## Lattice parameter c and volume per atom of crystals of space group P31m

Here we have calculated the lattice parameter c and volume per atom for 6 crystals of space group P31m, using PBE+D3 as the method and SIESTA as the program, and collected the results in a table.

| crystal | c (Å) | volume per atom (Å³) |
|---|---|---|
| AlGa3In2As6 | 6.844 | 25.5 |
| Mg3SiSn2N6 | 5.485 | 13.2 |
| Li4CS6O | 6.708 | 15.4 |
| Mg3Si2SnN6 | 5.388 | 12.0 |
| In6Sb2As3P | 7.281 | 30.9 |
| Li4Se6CO | 7.061 | 18.4 |

As a rule of thumb for this table, a larger volume per atom mostly comes with a larger lattice parameter c, even if not every pair of crystals follows it. We should not expect the rule to hold for every pair. For AlGa3In2As6 and Li4Se6CO, the volume per atom values are 25.5 Å³ and 18.4 Å³, so AlGa3In2As6 has the larger one, but the lattice parameter c values are 6.844 Å and 7.061 Å, and the lattice parameter c of AlGa3In2As6 is smaller. If we sort the table by volume per atom, In6Sb2As3P comes out on top with 30.9 Å³, and Mg3Si2SnN6 sits at the bottom with 12.0 Å³.